**Calculated volume per atom, band gap and density for crystals that contain oxygen**

The table below lists the volume per atom, band gap and density of 8 crystals that contain oxygen, all calculated with rVV10 in VASP.

```
crystal	structure	volume per atom (Å³)	band gap (eV)	density (g/cm³)
Si3SnO8	Cmmm	9.219	2.80	5.0
BPO4	I-4	10.635	6.98	2.8
NaGaO2	R-3m	10.745	2.76	4.8
ScAlGaInO6	R3	11.030	2.71	5.3
HfTiO6	Pm	11.038	2.05	6.1
MgSnO3	I4/mcm	12.353	1.25	5.1
CdHgO2	Pmmn	14.574	0.00	9.8
MgCd3Ge2O6	P4mm	15.177	0.00	5.5
```

On the whole, a larger band gap goes along with a lower density in this set. This does not hold for Si3SnO8 and NaGaO2: the band gap of Si3SnO8 is larger (2.80 eV compared with 2.76 eV), but its density is higher, 5.0 g/cm³ against 4.8 g/cm³. Looking at the density, the extremes are CdHgO2 at 9.8 g/cm³ and BPO4 at 2.8 g/cm³.